Crystals of three elements: maximum atomic spin moment and effective electron mass

Calculations with r2SCAN+rVV10, run in the unnamed plane-wave code, supply the maximum atomic spin moment and effective electron mass of the 7 crystals of three elements in the table. The crystal structures rest on a relaxation with PBEsol, carried out before the present calculations.

```
crystal   structure  max. spin moment of an atom (μB)  electron mass (mₑ)
MgCoO2       Pmn2_1                               2.4                 0.3
Y2Mn2O7       Fd-3m                               2.6                 1.0
La2Mn2O7      Fd-3m                               2.6                 1.0
MnZn2S3       I-4m2                               4.0                 0.5
Nb2Mn2O7       C2/m                               4.0                 1.6
Mg2MnS3       I-4m2                               4.0                 0.8
MnCd2S3       I-4m2                               4.0                 0.3
```

Of the crystals in the table, 3 contain sulfur. Their mean effective electron mass is 0.5 mₑ, against 1.0 mₑ for the remainder. Across the table, the maximum atomic spin moment and the effective electron mass appear unrelated.